We calculated the mean nearest-neighbour distance and surface energy of 7 films that contain phosphorus with MACE-MPA-0, using MACE 0.3.16, and list them in the table.

| crystal | crystal structure | film | mean nearest-neighbour distance (Å) | surface energy (J/m²) |
|---|---|---|---|---|
| AlInP2(11-20) | R3m | 8.1 Å | 2.3995 | 0.65 |
| TaNbAsP(11-20) | P3m1 | 8.4 Å | 2.5264 | 1.85 |
| Al2PN(11-20) | R3m | 3.5 Å | 1.9333 | 0.64 |
| AlP(11-20) | wurtzite | 7.7 Å | 2.3242 | 0.77 |
| BaNi2P2(101) | I4/mmm | 7.5 Å | 2.4112 | 0.83 |
| WP(11-20) | WC type | 4.8 Å | 2.4581 | 2.12 |
| Mg3P2(11-20) | P-3m1 | 6.2 Å | 2.5509 | 0.83 |

The surface energy ranges from 0.64 J/m² for Al2PN(11-20) up to 2.12 J/m² for WP(11-20). On the whole, the surface energy is higher where the mean nearest-neighbour distance is larger, although the rule is not strict. One exception is Mg3P2(11-20), which has a larger mean nearest-neighbour distance than WP(11-20) (2.5509 Å against 2.4581 Å) but a lower surface energy (0.83 J/m² against 2.12 J/m²). The mean surface energy is 0.69 J/m² for the 3 crystals that contain aluminium and 1.41 J/m² for those that do not.